Maximum atomic spin moment, change in volume per atom and distance to the site's neighbours for a set of point defects in crystals that contain molybdenum

Here we give the maximum atomic spin moment, change in volume per atom and distance to the site's neighbours of 6 point defects in crystals that contain molybdenum. The values come from PBE+D3(BJ) calculations in VASP 6.6.1.

```
crystal    crystal structure                      defect  max. spin moment of an atom (μB)  change in volume (%)  mean distance to neighbours (Å)
Mo2SeS3               Pmn2_1                    12.5% Sb                              0.23                 3.548                            2.600
VMo3S8                 P-6m2                    12.5% Br                              0.00                 2.676                            2.506
TiMoTe2S2              P-6m2                      25% Nb                              0.20                 0.699                            2.756
TiNbMo2S8               P3m1  Fe-doped, cell of 36 atoms                              1.17                -0.720                            2.317
VMoS4                  P-6m2  Cr-doped, cell of 24 atoms                              0.95                -1.080                            2.309
VMoSe2S2                P3m1   P-doped, cell of 24 atoms                              0.76                -1.906                            2.419
```

The table shows a trend. When the change in volume per atom is larger, the distance to the site's neighbours is mostly larger too. Compare Mo2SeS3 with 12.5% Sb and TiMoTe2S2 with 25% Nb: change in volume per atom 3.548 % and 0.699 %, distance to the site's neighbours 2.600 Å and 2.756 Å. Here the crystal with the larger change in volume per atom has the smaller distance to the site's neighbours, against the trend. Mo2SeS3 with 12.5% Sb has the largest change in volume per atom in the table, 3.548 %. P-doped VMoSe2S2 has the smallest, -1.906 %.